For 8 crystals of space group Pnma, mean nearest-neighbour distance and density were calculated with MACE-MPA-0, using MACE. The table gives the results. No calculation went into the mean atomic mass. It is taken from the formula.

<table>
<tr><th>crystal</th><th>mean atomic mass (u)</th><th>mean nearest-neighbour distance (Å)</th><th>density (g/cm³)</th></tr>
<tr><td>CaCO3</td><td>20</td><td>1.513</td><td>2.59</td></tr>
<tr><td>CaSiO3</td><td>23</td><td>1.927</td><td>4.12</td></tr>
<tr><td>TeO3</td><td>44</td><td>1.943</td><td>5.91</td></tr>
<tr><td>CaGeO3</td><td>32</td><td>2.009</td><td>4.95</td></tr>
<tr><td>Sc2O3</td><td>28</td><td>2.115</td><td>4.31</td></tr>
<tr><td>CaF2</td><td>26</td><td>2.341</td><td>3.34</td></tr>
<tr><td>Ni2Ge</td><td>63</td><td>2.387</td><td>8.84</td></tr>
<tr><td>In2Se3</td><td>93</td><td>2.626</td><td>4.79</td></tr>
</table>

In2Se3 has the largest mean nearest-neighbour distance in the table, 2.626 Å. CaCO3 has the smallest, 1.513 Å. The table shows a tendency: a larger mean nearest-neighbour distance goes mostly with a higher mean atomic mass. Against the trend, CaF2 has a larger mean nearest-neighbour distance than TeO3, 2.341 Å against 1.943 Å, and a mean atomic mass that is lower, 26 u against 44 u.